### Calculated mean nearest-neighbour distances for crystals of space group P3m1

15 crystals of space group P3m1. Columns: mean nearest-neighbour distances. Values calculated with PBE+D3(BJ), run in VASP 6.6.1. Mean atomic mass: taken from the formula, not computed.

| crystal | mean atomic mass (u) | mean nearest-neighbour distance (Å) |
|---|---|---|
| AlBN2 | 16.45 | 1.66 |
| ZnCdO2 | 52.45 | 2.03 |
| Zn2IN | 67.92 | 2.15 |
| CaHg2SnO5 | 71.11 | 2.29 |
| ReWTeS3 | 98.97 | 2.45 |
| Nb2Mo2Se3S5 | 64.58 | 2.46 |
| ScAuSeS | 88.24 | 2.48 |
| Ti2Sn2SeS7 | 53.05 | 2.51 |
| Ga3InSe4 | 79.98 | 2.51 |
| GaAuTeSe | 118.32 | 2.54 |
| TiSnTeS3 | 65.06 | 2.55 |
| YAuS2 | 87.50 | 2.58 |
| CuSbPI | 85.80 | 2.65 |
| NbBiBr | 127.26 | 2.78 |
| CdI2 | 122.07 | 3.00 |

Crystals with a higher mean atomic mass mostly have a larger mean nearest-neighbour distance as well. ReWTeS3 and TiSnTeS3 go against the trend. Mean atomic mass: 98.97 u and 65.06 u. Mean nearest-neighbour distance: 2.45 Å and 2.55 Å, so the mean nearest-neighbour distance of ReWTeS3 is smaller.